### The densities of states near the Fermi level of crystals that contain selenium from calculation

For 9 crystals that contain selenium, the table gives the densities of states near the Fermi level as calculated with rev-vdW-DF2 in CP2K. The structures had been relaxed with r2SCAN+D3(BJ) before these calculations. Unlike the other columns, the mean atomic mass follows directly from the formula.

```
crystal     structure  mean atomic mass (u)  DOS within 0.2 eV of the Fermi level (states/eV per atom)
Nb2PdSe3S3         Cm                    69                                                      0.179
TaMoSe2S2       P-6m2                    83                                                      0.487
NbMoSe4            Cm                    84                                                      0.591
ReMoSe4            Cm                   100                                                      0.457
Hf2TeSeS2          Pm                   105                                                      0.067
ZrHfTe2Se2       P2/m                   114                                                      0.134
HfPtSe4          C2/m                   115                                                      0.086
TaWTe2Se2       P-6m2                   130                                                      0.704
ReWTe2Se2       P-6m2                   131                                                      0.503
```

Across the table, the density of states near the Fermi level gives no clear indication of the mean atomic mass. In the table, the highest density of states near the Fermi level belongs to TaWTe2Se2 (0.704 states/eV per atom) and the lowest density of states near the Fermi level to Hf2TeSeS2 (0.067 states/eV per atom).